Band gaps: results for crystals that contain lanthanum

Calculations with B3LYP in VASP 6.6.1 gave band gaps for 12 crystals that contain lanthanum, as tabulated below. The calculations used structures previously relaxed with r2SCAN. The mean atomic mass is not a calculated result. It follows from the formula.

```
crystal,structure,mean atomic mass (u),band gap (eV)
NaLaTi2O6,P4/mmm,35,3.71
LaTiAlGeO6,F-43m,38,4.28
LaTiAlSnO6,F-43m,43,3.51
La2ScAlO6,P4/mmm,45,4.83
BaLaTiAlO6,F-43m,45,4.67
LaTiAlPbO6,F-43m,52,4.19
LaY3N4,Pm-3m,58,1.21
LaNbS4,I4_1/a,60,2.54
LaLuNb2S8,I-4,63,2.18
LaYN2,P4/mmm,64,1.07
La3YN4,Pm-3m,70,1.19
LaN,rock salt,76,1.31
```

Values of band gap range from 1.07 eV for LaYN2 to 4.83 eV for La2ScAlO6. The table shows a tendency for band gap to be smaller where mean atomic mass is higher.

La2ScAlO6 and NaLaTi2O6 run against this tendency. La2ScAlO6 has the higher mean atomic mass, 45 u against 35 u, yet its band gap is larger: 4.83 eV against 3.71 eV. Another exception: LaTiAlPbO6 has a higher mean atomic mass than LaTiAlSnO6 (52 u versus 43 u), while its band gap is larger (4.19 eV versus 3.51 eV). Down the group, band gap does not change in one direction: LaTiAlGeO6 4.28 eV, LaTiAlSnO6 3.51 eV, LaTiAlPbO6 4.19 eV.